### Worked example: volume per atom, density and band gap of crystals of space group Pnma that contain oxygen

Let us work through a set of 10 crystals of space group Pnma that contain oxygen. Their volume per atom, density and band gap were calculated with SIESTA at the PBEsol level and are listed below. The mean atomic mass listed here follows from the formula and does not depend on the calculations.

```
crystal  mean atomic mass (u)  volume per atom (Å³)  density (g/cm³)  band gap (eV)
VOF                        29                 9.688            4.910           0.00
ZnIn2O4                    51                12.862            6.621           0.55
ZnGeO3                     37                 9.507            6.498           1.73
WPb2O5                     85                14.162            9.941           1.90
Ba2WO5                     67                15.081            7.412           2.75
Sr2WO5                     55                13.504            6.749           2.81
HfO2                       70                 9.750           11.949           3.27
BaO2                       56                16.261            5.764           3.55
ZrO2                       41                21.058            3.239           4.16
CsSO2F                     43                20.936            3.426           4.20
```

The band gap ranges from 0.00 eV for VOF up to 4.20 eV for CsSO2F. As a rule, volume per atom and band gap move together in this table. A larger volume per atom tends to come with a larger band gap, though not in every case.

Compare WPb2O5 and HfO2. WPb2O5 has the larger volume per atom, 14.162 Å³ against 9.750 Å³. But its band gap, 1.90 eV, is smaller than the 3.27 eV of HfO2. A useful pair to look at is VOF and ZnGeO3. With a volume per atom of 9.688 Å³ and 9.507 Å³ they are close, yet the band gap is 0.00 eV for VOF and 1.73 eV for ZnGeO3. Measured band gaps are usually larger than those calculated with PBEsol.